**Degree of spin polarisation near the Fermi level, maximum atomic spin moment and density of states near the Fermi level of crystals that contain aluminium**

Here we have calculated the degree of spin polarisation near the Fermi level, maximum atomic spin moment and density of states near the Fermi level for 8 crystals that contain aluminium, using PBEsol as the method and CP2K as the program, and collected the results in a table. It is important to know that the atomic positions and cell shapes came from an earlier relaxation with PBE. The mean atomic mass in the table is not a result of the calculations. It follows directly from the chemical formula.

| crystal | degree of spin polarisation (%) | mean atomic mass (u) | max. spin moment of an atom (μB) | DOS within 0.2 eV of the Fermi level (states/eV per atom) |
|---|---|---|---|---|
| La2MnAlO6 (R-3) | 100 | 46 | 3.812 | 0.30 |
| Al2CoRh (P4/mmm) | 32 | 54 | 0.362 | 0.32 |
| Y2MnAlO6 (R-3) | 100 | 36 | 3.816 | 0.39 |
| AlCo (WC type) | 23 | 43 | 0.741 | 0.61 |
| Al2Co2Cu (I4/mmm) | 54 | 47 | 1.365 | 0.72 |
| MnAlFeSb (P2_1) | 45 | 65 | 2.612 | 0.83 |
| Al2Co2Pt (I4/mmm) | 61 | 73 | 1.406 | 0.83 |
| AlNi6Ru (P4/mmm) | 24 | 60 | 1.441 | 1.04 |

If we sort the table by maximum atomic spin moment, Y2MnAlO6 comes out on top with 3.816 μB, and Al2CoRh sits at the bottom with 0.362 μB. As a rule of thumb for this table, a higher degree of spin polarisation near the Fermi level mostly comes with a larger maximum atomic spin moment, even if not every pair of crystals follows it. Not every pair follows the trend, however. Al2Co2Cu has a higher degree of spin polarisation near the Fermi level than AlNi6Ru, with 54 % compared with 24 %, but its maximum atomic spin moment of 1.365 μB is smaller than the 1.441 μB of AlNi6Ru. Among the crystals listed, 3 contain manganese. Their maximum atomic spin moment averages 3.413 μB, compared with 1.063 μB for the others.